The data set covers 10 crystals of space group P-3m1. Their Debye temperature and elastic constant C13 are computed values, from PBE calculations run in VASP. Please note that the mean atomic mass is fixed by the formula alone and is not one of the calculated quantities.

| crystal | elastic Debye temperature (K) | C13 (GPa) | mean atomic mass (u) |
|---|---|---|---|
| BaMg2Bi2 | 192 | 18.2 | 121 |
| CaMg2Bi2 | 213 | 19.0 | 101 |
| ScGaAu2S4 | 221 | 51.4 | 80 |
| BaCd2As2 | 227 | 25.6 | 102 |
| SiSn | 236 | 33.0 | 73 |
| CeCuSnH | 314 | 48.5 | 81 |
| LuYO3 | 331 | 97.5 | 62 |
| Sc2GaN3 | 674 | 89.4 | 34 |
| HfTi2N3 | 681 | 170.9 | 53 |
| Sc2AlN3 | 882 | 87.2 | 26 |

Of the crystals listed, BaMg2Bi2 has the lowest elastic constant C13 (18.2 GPa) and HfTi2N3 the highest (170.9 GPa). As a rule, though not without exception, a higher Debye temperature is accompanied by a higher elastic constant C13 in this set. The trend does not hold for SiSn and ScGaAu2S4. Although SiSn has the higher Debye temperature of the two (236 K versus 221 K), its elastic constant C13 of 33.0 GPa is lower than that of ScGaAu2S4 (51.4 GPa). The 3 crystals that contain nitrogen have a mean elastic constant C13 of 115.8 GPa. For the remaining entries the mean is 41.9 GPa. Sc2GaN3 and HfTi2N3 have nearly the same Debye temperature (674 K and 681 K) but clearly different values of elastic constant C13 (89.4 GPa and 170.9 GPa).